Computed band gap and ionisation energy of films with (10-11) faces

For 9 films with (10-11) faces, the table reports band gap and ionisation energy. All entries come from PBE calculations run in VASP.

```
crystal          crystal structure              film  band gap (eV)  ionisation energy (eV)
Si(10-11)                      R-3  15.1 Å, H-capped          0.218                    4.21
Al4C3(10-11)                  R-3m             8.7 Å          1.444                    4.27
C(10-11)                  P6_3/mmc  16.4 Å, H-capped          2.105                    2.96
BaCd2As2(10-11)              P-3m1            10.6 Å          0.587                    3.72
In2S3(10-11)                  R-3c             5.5 Å          1.395                    6.10
Ge(10-11)                 P6_3/mmc  17.1 Å, H-capped          0.317                    4.28
CaZn2As2(10-11)              P-3m1             6.4 Å          0.917                    4.74
Ga2O3(10-11)                  R-3c             6.3 Å          2.393                    7.60
Li2HfN2(10-11)               P-3m1             7.5 Å          0.952                    3.32
```

Between band gap and ionisation energy, the table shows no evident link. At 7.60 eV, the ionisation energy of Ga2O3(10-11) is the highest listed. C(10-11) sits at the other end with 2.96 eV.